### Band gap and ionisation energy of films with (001) faces, calculated

Calculated values of band gap and ionisation energy follow for 9 films with (001) faces. Method: LDA. Program: GPAW. Before these calculations, the structures were relaxed with r2SCAN.

\begin{tabular}{lrrrr}
\hline
crystal & crystal structure & film & band gap (eV) & ionisation energy (eV) \\
\hline
AlN(001) & rock salt & 18.2 Å & 3.5 & 5.006 \\
Si3Sn(001) & Cmcm & 4.0 Å, H-capped & 2.0 & 5.171 \\
GaAs(001) & Pa-3 & 7.1 Å & 1.3 & 5.383 \\
HfO2(001) & rutile & 8.0 Å & 3.1 & 5.532 \\
SnO2(001) & Fd-3m & 6.7 Å & 1.2 & 6.477 \\
HfSnO4(001) & P2\_1/c & 8.0 Å & 2.2 & 6.871 \\
SiO2(001) & rutile & 4.0 Å & 2.1 & 7.214 \\
Ta2O5(001) & C2/c & 5.4 Å & 2.6 & 7.817 \\
CdCl2(001) & Pnnm & 7.8 Å & 2.6 & 7.898 \\
\hline
\end{tabular}

The band gap ranges from 1.2 eV for SnO2(001) to 3.5 eV for AlN(001). In this table the band gap and the ionisation energy show no clear relation.